**Calculated gap between filled and empty levels and maximum atomic spin moment of point defects in crystals that contain germanium**

The table lists 9 point defects in crystals that contain germanium. For each, it gives the gap between filled and empty levels and maximum atomic spin moment. The values were calculated with PBE+D3(BJ) in VASP 6.6.1. The crystal structures had been relaxed with PBE before these calculations.

```
crystal,crystal structure,defect,gap between filled and empty levels (eV),max. spin moment of an atom (μB)
Si3Ge3N8,Cc,"Si vacancy (site 1 of 3), cell of 27 atoms",0.000,0.6
GeO2,P3_221,16.7% In,0.000,0.2
ZnCdGeSnO6,R3,"Ge vacancy, cell of 39 atoms",0.000,0.4
Si2Ge3SnN8,Pm,"Ge vacancy (site 1 of 3), cell of 27 atoms",0.038,0.7
Ge3N4,I-43d,"N interstitial, cell of 29 atoms",0.180,0.3
La3CuGeSe7,P6_3,"Ge-on-Se antisite (site 1 of 3), cell of 24 atoms",0.283,0.5
Ge2SiN4,P2_1/m,"C-doped, cell of 28 atoms",0.467,0.4
Si5GeN8,Pm,"S-doped, cell of 28 atoms",0.651,0.1
SiGeO4,C2,12.5% N,0.930,0.5
```

Maximum atomic spin moment and gap between filled and empty levels showed no clear relation in this table. The maximum atomic spin moment was largest for the Ge vacancy in Si2Ge3SnN8 (0.7 μB) and smallest for S-doped Si5GeN8 (0.1 μB).